Listed below are the formation energy, density and band gap of 7 crystals that contain lutetium, as calculated with PBE in SIESTA 5.4.2.

```json
[
  {"crystal": "LuAl2BiO6 (P4/mmm)", "formation energy (eV/atom)": -2.679, "density (g/cm³)": 8.39, "band gap (eV)": 2.3},
  {"crystal": "LuTaO4 (I-4m2)", "formation energy (eV/atom)": -3.221, "density (g/cm³)": 7.94, "band gap (eV)": 2.5},
  {"crystal": "LuBr2 (fluorite)", "formation energy (eV/atom)": -1.491, "density (g/cm³)": 6.76, "band gap (eV)": 0.0},
  {"crystal": "LuAlGa2O6 (Cm)", "formation energy (eV/atom)": -2.522, "density (g/cm³)": 6.08, "band gap (eV)": 2.4},
  {"crystal": "LuMg2B6 (Cmmm)", "formation energy (eV/atom)": -0.360, "density (g/cm³)": 5.19, "band gap (eV)": 0.0},
  {"crystal": "BaLuAl4Ge4 (P2/m)", "formation energy (eV/atom)": -0.363, "density (g/cm³)": 5.15, "band gap (eV)": 0.0},
  {"crystal": "Rb2LuYMg8Sb8 (C2/m)", "formation energy (eV/atom)": -0.555, "density (g/cm³)": 4.40, "band gap (eV)": 0.4}
]
```

As a tendency, density drops as formation energy grows. Entries with a higher formation energy generally show a lower density. One exception is LuMg2B6: its formation energy is higher than that of Rb2LuYMg8Sb8 (−0.360 eV/atom against −0.555 eV/atom), yet its density is higher, at 5.19 g/cm³ against 4.40 g/cm³.

Volumes from PBE are usually a little larger than measured ones, which makes the densities slightly too low. Not all of the crystals here are known to be makeable, and calculations like these cannot show it. Some exist only on paper.